Computed bulk modulus and formation energy for crystals of three elements

The table below lists bulk modulus and formation energy for 6 crystals of three elements, calculated with PBE in VASP 6.6.1.

| crystal | structure | bulk modulus (GPa) | formation energy (eV/atom) |
|---|---|---|---|
| Si4Ge3C | P-43m | 91.7 | 0.22 |
| Cd3SnTe4 | P4/mmm | 45.0 | -0.29 |
| Cd3HgSe4 | P-43m | 44.2 | -0.51 |
| Cd2SnO4 | Pbam | 132.1 | -1.32 |
| YSc2N3 | Pmmm | 180.7 | -1.79 |
| TaNiO4 | Cmmm | 138.2 | -1.87 |

The formation energy of Si4Ge3C is the highest in the set (0.22 eV/atom), and that of TaNiO4 is the lowest (-1.87 eV/atom). Crystals with a higher bulk modulus tend to have a lower formation energy, though not without exceptions. Compare Si4Ge3C with Cd3HgSe4: bulk modulus 91.7 GPa against 44.2 GPa, so Si4Ge3C has the higher bulk modulus. Its formation energy, 0.22 eV/atom, is still higher than the -0.51 eV/atom of Cd3HgSe4.